Listed below are the interlayer binding energy and layer spacing of 6 sheets that contain indium, as calculated with PBE+D3(BJ) using GPAW.

| crystal | form | binding energy of the two layers (J/m²) | layer spacing (Å) |
|---|---|---|---|
| GaInS2 | turned 180°, S over Ga | 0.28 | 7.9572 |
| AlInO3 | parallel, O over O | 0.25 | 7.9386 |
| GaInTe2 | turned 180°, Te over In | 0.30 | 8.5921 |
| In2TeSe | turned 180°, Se over Te | 0.19 | 9.3431 |
| InPN2 | parallel, N over N | 0.39 | 7.1258 |
| InSbTeSe2 | parallel, Te over In | 0.38 | 9.6675 |

Within this set, the interlayer binding energies and layer spacings show no evident correlation. With 0.39 J/m², InPN2 has the highest interlayer binding energy of all crystals in the table, whereas the interlayer binding energy of In2TeSe is lowest, at 0.19 J/m².